Point defects in crystals that contain selenium: calculated defect formation energy, gap between filled and empty levels and outward shift of the neighbours

The table lists the defect formation energy, gap between filled and empty levels and outward shift of the neighbours of 12 point defects in crystals that contain selenium, calculated with PBEsol in the unnamed plane-wave code.

<table>
<tr><th>crystal</th><th>crystal structure</th><th>defect</th><th>defect formation energy (eV)</th><th>gap between filled and empty levels (eV)</th><th>mean outward shift of neighbours (Å)</th></tr>
<tr><td>ZnCd6Se3S4</td><td>R3m</td><td>Se vacancy (site 3 of 3), cell of 41 atoms</td><td>2.47</td><td>0.76</td><td>-0.5</td></tr>
<tr><td>Cd6TeSe5</td><td>P3m1</td><td>Se vacancy (site 2 of 5), cell of 35 atoms</td><td>2.69</td><td>0.08</td><td>-0.5</td></tr>
<tr><td>ZnSe</td><td>R3m</td><td>Se vacancy (site 4 of 4), cell of 31 atoms</td><td>3.53</td><td>1.46</td><td>-0.1</td></tr>
<tr><td>Sn3Te2Se</td><td>P-3m1</td><td>Te vacancy, cell of 23 atoms</td><td>2.03</td><td>0.00</td><td>-0.1</td></tr>
<tr><td>Pb6Te2Se3S</td><td>P3m1</td><td>S-on-Se antisite (site 1 of 3), cell of 48 atoms</td><td>0.02</td><td>0.31</td><td>-0.1</td></tr>
<tr><td>InBiSe3</td><td>–</td><td>Se vacancy (next to 3 Bi and 3 In), sheet, cell of 34 atoms</td><td>1.76</td><td>0.66</td><td>0.0</td></tr>
<tr><td>ScZrAgSe4</td><td>Imma</td><td>Zr vacancy, cell of 27 atoms</td><td>6.62</td><td>0.00</td><td>0.0</td></tr>
<tr><td>Zn2InCuSe4</td><td>I-42m</td><td>Se vacancy, cell of 31 atoms</td><td>2.57</td><td>0.65</td><td>0.0</td></tr>
<tr><td>Ta4SeS3N4</td><td>I4mm</td><td>N vacancy, cell of 23 atoms</td><td>1.25</td><td>0.00</td><td>0.0</td></tr>
<tr><td>LuTlSe2</td><td>R-3m</td><td>Se vacancy, cell of 27 atoms</td><td>3.63</td><td>0.51</td><td>0.1</td></tr>
<tr><td>Cd7HgTe2Se6</td><td>Amm2</td><td>Te-on-Cd antisite (site 4 of 4), cell of 32 atoms</td><td>2.45</td><td>0.06</td><td>0.2</td></tr>
<tr><td>Hf3SnSe2S6</td><td>–</td><td>S vacancy (next to 2 Hf and 1 Sn), sheet, cell of 35 atoms</td><td>1.48</td><td>0.55</td><td>0.2</td></tr>
</table>

With 6.62 eV, the Zr vacancy in ScZrAgSe4 shows the highest defect formation energy of the crystals listed, whereas the S-on-Se antisite in Pb6Te2Se3S shows the lowest defect formation energy, 0.02 eV. The gap between filled and empty levels shows no systematic dependence on the defect formation energy among these crystals. Defect energies are for neutral defects, with atoms exchanged against the pure elements.